## Table of density and minimum direct gap for crystals that contain barium

Listed are 12 crystals that contain barium with their density and minimum direct gap, all computed at the LDA level in GPAW.

```
crystal,density (g/cm³),minimum direct gap (eV)
Ba2TaBiO6 (Fm-3m),8.24,2.4
Ba2HfGeO6 (P4/mmm),7.99,2.0
BaZr2PbO6 (Amm2),7.35,3.7
BaCd2As2 (P-3m1),6.59,0.2
Ba2FeI6 (Fm-3m),6.17,0.4
BaSe3 (P-42_1m),5.95,1.0
Ba3Sn2 (P4_32_12),5.87,0.6
BaCa2Bi2 (P-3m1),5.56,1.3
BaCaTi2O6 (Fm-3m),5.23,1.8
BaBr2 (Pnma),5.22,3.9
BaLiSb (P6_3/mmc),4.95,0.7
BaMgFeH6 (F-43m),4.05,1.4
```

Of these crystals, BaBr2 has the largest minimum direct gap, at 3.9 eV, and BaCd2As2 the smallest minimum direct gap, at 0.2 eV. The density shows no clear dependence on the minimum direct gap in these data. Mean minimum direct gap: 2.5 eV for the 4 crystals that contain oxygen, 1.2 eV for the rest.